Exercise: comparing minimum direct gap and ionisation energy across films that contain magnesium

Here are 11 films that contain magnesium together with their minimum direct gap and ionisation energy. These values are calculated, not measured: the method is LDA, and the program is VASP. The atomic positions and cell shapes were taken from a relaxation with PBE.

```
crystal,crystal structure,film,minimum direct gap (eV),ionisation energy (eV)
CaMg2Bi2(11-20),P-3m1,7.2 Å,0.37,4.490
Mg2Sn2As3(11-20),R3m,8.1 Å,0.41,4.705
SrMg2N2(11-20),P-3m1,3.6 Å,0.51,3.415
CaMg2BiAs(11-20),–,"10 Å, As at the surface",0.59,4.122
Na4MgTe2Cl2(100),I4/mmm,8.8 Å,1.44,4.533
MgSn2O3(010),P2_1/m,6.0 Å,1.61,4.861
MgZnSe2(10-10),P6_3mc,10.8 Å,1.61,6.002
MgCdTe2(11-20),R3m,9.3 Å,1.73,5.778
MgZnO2(11-20),P3m1,9.9 Å,1.98,6.113
MgTe(110),zinc blende,6.9 Å,2.31,5.877
MgBe3O4(11-20),P3m1,7.2 Å,3.94,6.319
```

Of all the crystals listed, MgBe3O4(11-20) has the largest minimum direct gap, 3.94 eV, while CaMg2Bi2(11-20) has the smallest, 0.37 eV. Comparing the columns, crystals with a higher ionisation energy mostly have a larger minimum direct gap as well. A departure from this is found for CaMg2Bi2(11-20) and SrMg2N2(11-20). Although the ionisation energy of CaMg2Bi2(11-20) is higher (4.490 eV versus 3.415 eV), its minimum direct gap is smaller (0.37 eV versus 0.51 eV). A further exception is found with Mg2Sn2As3(11-20) and CaMg2BiAs(11-20). Of the two, Mg2Sn2As3(11-20) has the higher ionisation energy, 4.705 eV compared with 4.122 eV for CaMg2BiAs(11-20), but its minimum direct gap is smaller, at 0.41 eV against 0.59 eV. The mean minimum direct gap is 2.51 eV for the 3 crystals that contain oxygen and 1.12 eV for those that do not.